Here we collect 10 films that contain molybdenum and their density of states near the Fermi level, surface energy and work function. Every value was calculated with LDA, using SIESTA.

```
crystal         crystal structure    film  DOS within 0.2 eV of the Fermi level (states/eV per atom)  surface energy (J/m²)  work function (eV)
VMoN2(10-10)                P-3m1   4.9 Å                                                        0.5                    2.7               4.673
ZrMo2N3(10-10)             P6_322   4.3 Å                                                        0.6                    2.8               3.240
PtMo(001)                    Pmma   9.8 Å                                                        0.9                    2.9               5.246
TiNbMo2(010)                 Imm2   4.4 Å                                                        1.3                    2.9               4.164
TiMo(100)                    Cmmm  14.3 Å                                                        1.2                    3.0               3.289
MoN(11-20)               P6_3/mmc   7.1 Å                                                        0.6                    3.1               4.252
Pt2Mo(001)                   Immm  12.4 Å                                                        0.8                    3.1               5.463
TaMoC2(11-20)               P-6m2   8.8 Å                                                        0.5                    3.6               3.946
W2Mo(001)                    Fmmm  13.4 Å                                                        0.6                    3.7               4.740
MoB(001)                     Cmcm   6.1 Å                                                        0.7                    4.1               4.439
```

The mean density of states near the Fermi level is 0.6 states/eV per atom for the 3 crystals that contain nitrogen and 0.9 states/eV per atom for all other crystals in the table. For these crystals, knowing the density of states near the Fermi level tells you little about the surface energy.